Using SevenNet at the SevenNet-0 level, we calculated the defect formation energy, maximum shift of a host atom and outward shift of the neighbours of 12 point defects in crystals that contain aluminium. The table summarizes the results.

| crystal | crystal structure | defect | defect formation energy (eV) | max. shift of a host atom (Å) | mean outward shift of neighbours (Å) |
|---|---|---|---|---|---|
| Al2O3 | C2/m | Al vacancy (4-fold site), cell of 29 atoms | 4.080 | 0.19 | 0.160 |
| AlGa2In2P5 | R3m | In-on-Ga antisite (site 1 of 2), cell of 30 atoms | 0.387 | 0.14 | 0.137 |
| MgAl2O4 | Imma | Mg vacancy, cell of 27 atoms | 8.265 | 0.09 | 0.079 |
| Al4CuRh | I422 | Cu vacancy, cell of 23 atoms | 0.435 | 0.11 | -0.097 |
| Ga3AlAs4 | Amm2 | As-on-Ga antisite (site 2 of 2), cell of 32 atoms | 1.343 | 0.05 | 0.043 |
| AlIn5N6 | P3m1 | N vacancy (site 6 of 6), cell of 35 atoms | 1.955 | 0.33 | 0.329 |
| Mg3Al2O6 | R3m | Al vacancy (6-fold site), cell of 43 atoms | 9.795 | 0.33 | 0.292 |
| AlCu3 | Pmmn | Cu-on-Al antisite, cell of 32 atoms | 1.227 | 0.02 | -0.014 |
| ScAl3O6 | Cm | O vacancy (next to 3 Al), cell of 29 atoms | 7.467 | 0.26 | -0.128 |
| Al2Ga3InN6 | P3m1 | In-on-N antisite (site 1 of 6), cell of 36 atoms | 5.564 | 0.97 | 0.447 |
| LiAl5O8 | Pmna | Al vacancy (site 3 of 3), cell of 27 atoms | 11.508 | 0.30 | 0.200 |
| Al2GaIn3N6 | P3m1 | In-on-Al antisite (site 2 of 2), cell of 36 atoms | 2.409 | 0.22 | 0.214 |

In most cases, the maximum shift of a host atom is larger where the outward shift of the neighbours is larger. The Mg vacancy in MgAl2O4 departs from this trend: its outward shift of the neighbours of 0.079 Å exceeds the -0.128 Å of the O vacancy in ScAl3O6, yet its maximum shift of a host atom of 0.09 Å is smaller than the 0.26 Å of the O vacancy in ScAl3O6.

Averaged over the 3 crystals that contain nitrogen, the outward shift of the neighbours is 0.330 Å. The remaining crystals average 0.075 Å. Among these crystals, the outward shift of the neighbours of the In-on-N antisite in Al2Ga3InN6 is largest, at 0.447 Å. That of the O vacancy in ScAl3O6 is smallest, at -0.128 Å. Defect energies are referenced to the pure elements as reservoirs for exchanged atoms, and all defects are neutral.